Each of the 8 crystals that contain aluminium in this table comes with its elastic constant C12 and density, as calculated with MACE-MPA-0 in MACE 0.3.16.

```
crystal,structure,C12 (GPa),density (g/cm³)
Ca3AlN3,P4/mmm,36.7,2.7
AlRhRu,P3m1,142.6,9.1
ScZn2Al3O8,R-3m,114.3,4.4
MgZnAl4S8,F-43m,74.6,2.9
Al2RhRu,P4/mmm,124.6,7.9
TiAlCo4,F-43m,155.6,7.1
La2AlBiO6,R-3,116.6,7.2
AlGaCO,P3m1,104.0,4.2
```

No crystal in the table exceeds the elastic constant C12 of TiAlCo4, at 155.6 GPa, and none falls below that of Ca3AlN3, at 36.7 GPa. There is a clear tendency here for a higher density to come with a higher elastic constant C12. Al2RhRu and TiAlCo4 go against this trend. Al2RhRu has the higher density (7.9 g/cm³ against 7.1 g/cm³), yet its elastic constant C12 is lower, at 124.6 GPa against 155.6 GPa. Calculations like these cannot tell us whether all of these crystals can actually be made, and some of them exist only on paper.